For 12 point defects in crystals that contain carbon, we calculated the maximum shift of a host atom and defect formation energy with PET-OMat-S in UPET 0.3.1, and the results are collected in the table below.

```
crystal  crystal structure                                                                                         defect  max. shift of a host atom (Å)  defect formation energy (eV)
Zr5C2N3               R-3m                                                     Zr vacancy (site 3 of 3), cell of 39 atoms                          0.111                           3.6
TiTa3C4               Pmmm                                                     Ta vacancy (site 1 of 2), cell of 31 atoms                          0.053                           4.3
NbAlMoC              P-6m2                                                                   Mo vacancy, cell of 31 atoms                          0.058                           2.4
Ge7C                  P3m1                                                                    C vacancy, cell of 31 atoms                          1.510                          -1.7
Si4SnC5               P3m1                                                              Si interstitial, cell of 31 atoms                          0.305                           5.4
SiC                   P3m1                                                               C interstitial, cell of 41 atoms                          0.639                           6.3
Nb3CN2               P-6m2                                                              C-on-N antisite, cell of 24 atoms                          0.011                           1.9
Ti8C5                 R-3m                                                     Ti vacancy (3-fold site), cell of 25 atoms                          0.088                           2.7
HfSiC2                 R3m                                                            Si-on-Hf antisite, cell of 28 atoms                          0.225                           0.1
HfTaCN                 R3m                                                                    N vacancy, cell of 27 atoms                          0.043                           2.2
Nb4CN3               P-3m1                                                      N vacancy (site 2 of 2), cell of 31 atoms                          0.049                           2.1
Si4SnC                P3m1  Si vacancy (next to 3 C and 1 Si), −1.6% biaxial strain in the (0001) plane, cell of 23 atoms                          1.963                          -1.0
```

Of all entries, the Si vacancy in Si4SnC has the largest maximum shift of a host atom (1.963 Å) and the C-on-N antisite in Nb3CN2 the smallest (0.011 Å). For these crystals, knowing the defect formation energy gives little indication of the maximum shift of a host atom. Here, the defects carry no charge, and the energies refer to exchange of atoms with the pure elements.